This section reports the work function and density of states near the Fermi level of 8 films with (0001) faces. The values were computed at the PBEsol level using Quantum ESPRESSO. Before these calculations, all structures were relaxed with PBE.

```
crystal       crystal structure    film  work function (eV)  DOS within 0.2 eV of the Fermi level (states/eV per atom)
Pd(0001)                    hcp   9.3 Å                5.39                                                      2.385
Ru(0001)                    hcp  12.9 Å                5.16                                                      1.024
FeCo2(0001)               P-3m1  12.3 Å                5.11                                                      1.258
Co(0001)                    hcp  18.1 Å                5.09                                                      0.876
Ag(0001)                   R-3m  14.6 Å                4.55                                                      0.305
Ga3Ni2(0001)              P-3m1   9.9 Å                4.42                                                      0.376
Ti(0001)                 P6/mmm  13.2 Å                3.72                                                      1.341
Cs(0001)                    hcp  17.6 Å                2.09                                                      1.254
```

The density of states near the Fermi level ranges from 0.305 states/eV per atom for Ag(0001) to 2.385 states/eV per atom for Pd(0001). Knowing the density of states near the Fermi level of a crystal in this table says little about its work function.